**Calculated work function and density of states near the Fermi level of films with (0001) faces**

In the table that follows, 9 films with (0001) faces are listed together with their work function and density of states near the Fermi level, as calculated with vdW-DF2 in SIESTA 5.4.2. Prior to these calculations, the structures had been relaxed with PBEsol.

| crystal | crystal structure | film | work function (eV) | DOS within 0.2 eV of the Fermi level (states/eV per atom) |
|---|---|---|---|---|
| Ni(0001) | – | 10 Å, Ni at the surface | 4.92 | 1.951 |
| TiTa2(0001) | P-3m1 | 11.3 Å | 3.47 | 1.541 |
| Co2Ni3(0001) | – | 10 Å, Co at the surface | 4.96 | 1.356 |
| Ni3Au2(0001) | – | 10 Å, Au at the surface | 5.05 | 1.242 |
| Ni3Cu2(0001) | – | 10 Å, Cu at the surface | 5.02 | 1.214 |
| Fe3Ni2(0001) | R-3m | 8.1 Å | 3.62 | 1.162 |
| Co2Ni(0001) | CdI2 type | 18.0 Å | 5.07 | 1.070 |
| TaSi2(0001) | P6_422 | 10.9 Å | 4.16 | 0.726 |
| Ga(0001) | – | 12 Å, Ga at the surface | 4.53 | 0.513 |

When the entries are compared, no systematic connection is found between the work function and the density of states near the Fermi level. Of all entries, the work function of Co2Ni(0001) is the largest, with 5.07 eV. The work function of TiTa2(0001) is the smallest, with 3.47 eV.